Computed formation energy, lattice parameter a and density for a set of crystals of space group P-62c

For 7 crystals of space group P-62c, the formation energy, lattice parameter a and density were calculated with SevenNet-l3i5 using SevenNet. The results are given in the table below.

| crystal | formation energy (eV/atom) | a (Å) | density (g/cm³) |
|---|---|---|---|
| W3PN2 | -0.0622 | 5.174 | 14.50 |
| W3P2N | -0.1909 | 5.315 | 13.72 |
| Cr2MoN3 | -0.4580 | 4.780 | 7.54 |
| Pd6SiGe2 | -0.5822 | 6.636 | 9.85 |
| BaAlAsO3F2 | -2.4896 | 5.644 | 4.62 |
| BaAlGaO3F2 | -2.8979 | 5.470 | 4.87 |
| BaAlBO3F2 | -3.1993 | 4.938 | 4.27 |

The lattice parameter a was largest for Pd6SiGe2 (6.636 Å) and smallest for Cr2MoN3 (4.780 Å). A comparison of the formation energy with the lattice parameter a revealed no systematic connection for these crystals. Grouping the crystals showed that the 3 that contain nitrogen had an average lattice parameter a of 5.090 Å, while the remaining ones had an average of 5.672 Å.